### Computed density of states near the Fermi level and work function for films with (001) faces

The table below lists the density of states near the Fermi level and work function of 10 films with (001) faces, all calculated with LDA in SIESTA 5.4.2. The calculations start from structures that had already been relaxed with PBEsol.

```
crystal              crystal structure                     film  DOS within 0.2 eV of the Fermi level (states/eV per atom)  work function (eV)
MnFe2(001)                        Fmmm                   17.9 Å                                                       1.27                 4.9
Co2Ni3(001)                       Immm                    6.1 Å                                                       1.26                 4.3
CoReSi2(001)                      P2_1                    4.7 Å                                                       1.14                 4.6
Ir(001)                            fcc                    9.6 Å                                                       1.03                 5.7
HfTi2Ta2Si2Ge2(001)                  –  13 Å, Ti at the surface                                                       0.97                 4.4
NbH(001)                        I4/mmm                    9.8 Å                                                       0.95                 3.5
PtSi(001)                         Pnma                    5.9 Å                                                       0.53                 4.8
MgPb(001)                         Pmma                   16.0 Å                                                       0.47                 3.8
Ta2NbC3(001)                      Immm                   18.9 Å                                                       0.37                 4.2
Ti2NbN3(001)                    I4/mmm                    6.4 Å                                                       0.34                 3.3
```

Among the entries, Ir(001) has the largest work function at 5.7 eV, while Ti2NbN3(001) has the smallest, at 3.3 eV. In general, a larger work function goes along with a higher density of states near the Fermi level in this set. The tendency does not hold for every pair. PtSi(001) has the larger work function (4.8 eV against 4.3 eV for Co2Ni3(001)), yet its density of states near the Fermi level of 0.53 states/eV per atom is lower than that of Co2Ni3(001), at 1.26 states/eV per atom.